## Films that contain cadmium, band gap, ionisation energy and electron affinity

For 7 films that contain cadmium I calculated the band gap, ionisation energy and electron affinity with PBEsol, using GPAW. The results are in the table below. All structures come from an earlier relaxation with PBE.

```
crystal,crystal structure,film,band gap (eV),ionisation energy (eV),electron affinity (eV)
Cd3SeS2(11-20),P3m1,6.4 Å,1.7,5.9,4.2
Cd2SeS(11-20),R-3m,4.0 Å,1.1,5.4,4.3
CdHgS2(11-20),R3m,10.5 Å,0.9,5.8,4.9
CdO(110),zinc blende,5.5 Å,0.8,5.6,4.8
BaCd2Sb2(10-11),P-3m1,7.5 Å,0.6,3.9,3.3
LiCdAs(110),half-Heusler,6.7 Å,0.5,4.4,3.8
MnCdSe2(11-20),R3m,8.6 Å,0.5,4.9,4.4
```

The highest ionisation energy in the table belongs to Cd3SeS2(11-20) (5.9 eV), the lowest to BaCd2Sb2(10-11) (3.9 eV). As a rule, the larger the band gap, the higher the ionisation energy, although the trend is not strict.

One exception is BaCd2Sb2(10-11): its band gap is larger than that of MnCdSe2(11-20) (0.6 eV against 0.5 eV), yet its ionisation energy is lower (3.9 eV against 4.9 eV). Averaged over the 3 crystals that contain sulfur, the ionisation energy is 5.7 eV, against 4.7 eV for the rest.